The values below are calculated with r2SCAN in VASP 6.6.1 and cover the density of states near the Fermi level and distance to the site's neighbours of 9 lutetium-doped crystals.

```
crystal,crystal structure,defect,DOS within 0.4 eV of the Fermi level (states/eV per atom),mean distance to neighbours (Å)
SrCu4As2,R-3m,"Lu-doped, cell of 28 atoms",0.20,3.220
ScIr2,cubic Laves,"Lu-doped, cell of 24 atoms",0.75,3.116
YB6,Pm-3m,"Lu-doped, cell of 56 atoms",0.12,3.007
ZrAl3,Cu3Au type,"Lu-doped, cell of 32 atoms",0.39,2.904
Pt,fcc,"Lu-doped, cell of 36 atoms",1.34,2.811
LaY3Se4,Pm-3m,"Lu-doped, cell of 32 atoms",0.52,2.796
LaBC,I4mm,"Lu-doped, cell of 24 atoms",0.19,2.762
YC2,I4/mmm,"Lu-doped, cell of 24 atoms",0.25,2.595
MoP,WC type,"Lu-doped, cell of 36 atoms",0.40,2.571
```

Across the table, the density of states near the Fermi level does not follow the distance to the site's neighbours in any clear way. Lu-doped Pt has the highest density of states near the Fermi level in the table (1.34 states/eV per atom), and Lu-doped YB6 has the lowest density of states near the Fermi level (0.12 states/eV per atom).